The gap between filled and empty levels and defect formation energy of point defects in crystals that contain aluminium

This table contains the gap between filled and empty levels and defect formation energy of 10 point defects in crystals that contain aluminium. All values were obtained from calculations with PBE in Quantum ESPRESSO 7.5.

| crystal | crystal structure | defect | gap between filled and empty levels (eV) | defect formation energy (eV) |
|---|---|---|---|---|
| Al4C3 | R-3m | Al vacancy (1-fold site), cell of 27 atoms | 0.000 | 4.192 |
| AlIn2N3 | P3m1 | In vacancy (site 2 of 4), cell of 35 atoms | 0.000 | 6.059 |
| Al3GaSb2P2 | P-4m2 | P-on-Al antisite (next to 2 P and 2 Sb), cell of 32 atoms | 0.000 | 2.090 |
| AlGaInAs3 | Imm2 | In-on-Ga antisite, cell of 30 atoms | 0.338 | 0.216 |
| AlGaInP3 | P3m1 | P vacancy (next to 3 Al and 1 Ga), cell of 35 atoms | 0.000 | 4.051 |
| BaSrAl8 | C2/m | Al vacancy (site 2 of 3), cell of 29 atoms | 0.000 | 1.243 |
| AlGaPN | R3m | P-on-Al antisite, cell of 28 atoms | 0.000 | 1.750 |
| AlN | zinc blende | N interstitial, cell of 55 atoms | 0.918 | 7.779 |
| Al5GaIn2N8 | P3m1 | In-on-Al antisite (site 5 of 5), cell of 48 atoms | 1.042 | 3.069 |
| Al2Ga3InN6 | Cm | N vacancy (next to 1 Al, 1 Ga and 2 In), cell of 35 atoms | 0.000 | 2.377 |

The highest defect formation energy in the table belongs to the N interstitial in AlN, at 7.779 eV, while the lowest is that of the In-on-Ga antisite in AlGaInAs3, at 0.216 eV. There is no evident relation in this table between the defect formation energy of a crystal and its gap between filled and empty levels. A mean defect formation energy of 2.259 eV is found for the 6 crystals that contain gallium, compared with 4.818 eV for the rest of the table. The defects considered are neutral. Their energies are given for atoms exchanged with the pure elements.